**Crystals that contain ruthenium: Poisson's ratio and formation energy**

Using MACE with MACE-MPA-0, we obtained the Poisson's ratio and formation energy of 12 crystals that contain ruthenium, listed in the table below.

```
crystal            Poisson's ratio  formation energy (eV/atom)
NiAg2Ru (R3m)                0.339                        0.28
Co5Ru3 (P3m1)                0.271                        0.12
CoNiRu (C2/m)                0.299                        0.12
ZnRuAs2 (R3m)                0.446                        0.09
V6RuGe (Pm-3)                0.308                       −0.31
CrCoRuSi (F-43m)             0.374                       −0.32
Al3NiCuRu (Amm2)             0.317                       −0.38
Co3Ru2Si10 (R-3m)            0.411                       −0.39
AlGaRu2 (P4/mmm)             0.268                       −0.48
Ta4Ru2N3 (C2/m)              0.330                       −0.63
NiPt2RuSi4 (Pm)              0.311                       −0.63
Ba2LaRuO6 (R-3)              0.389                       −2.52
```

ZnRuAs2 reaches the highest Poisson's ratio in the table (0.446), while AlGaRu2 has the lowest (0.268). The Poisson's ratio and the formation energy show no clear relation in this table.